## Density, lattice parameter a and minimum direct gap of crystals with the fluorite structure that contain fluorine

This table covers density, lattice parameter a and minimum direct gap for 8 crystals with the fluorite structure that contain fluorine. The numbers come from calculations. They were run in GPAW with MS2. One column is not computed: the mean atomic mass. It is taken from the formula.

| crystal | density (g/cm³) | a (Å) | mean atomic mass (u) | minimum direct gap (eV) |
|---|---|---|---|---|
| PbF2 | 7.904 | 5.906 | 81.73 | 4.51 |
| GeF2 | 4.583 | 5.432 | 36.88 | 4.19 |
| CaF2 | 3.188 | 5.459 | 26.02 | 7.86 |
| CdF2 | 6.392 | 5.387 | 50.14 | 3.78 |
| HgF2 | 9.238 | 5.556 | 79.53 | 1.24 |
| SrF2 | 4.257 | 5.809 | 41.87 | 7.36 |
| BaF2 | 4.820 | 6.228 | 58.44 | 7.15 |
| SnF2 | 5.353 | 5.793 | 52.24 | 3.32 |

Among these crystals, CaF2 has the largest minimum direct gap. HgF2 has the smallest one. There is an inverse trend here. Where the minimum direct gap is larger, the density is mostly lower. Not every pair fits. PbF2 has the larger minimum direct gap, 4.51 eV compared with 3.32 eV for SnF2. Its density, 7.904 g/cm³, is higher than the 5.353 g/cm³ of SnF2. One element moves down its group in GeF2 4.19 eV, SnF2 3.32 eV, PbF2 4.51 eV. The minimum direct gap rises at some steps and falls at others.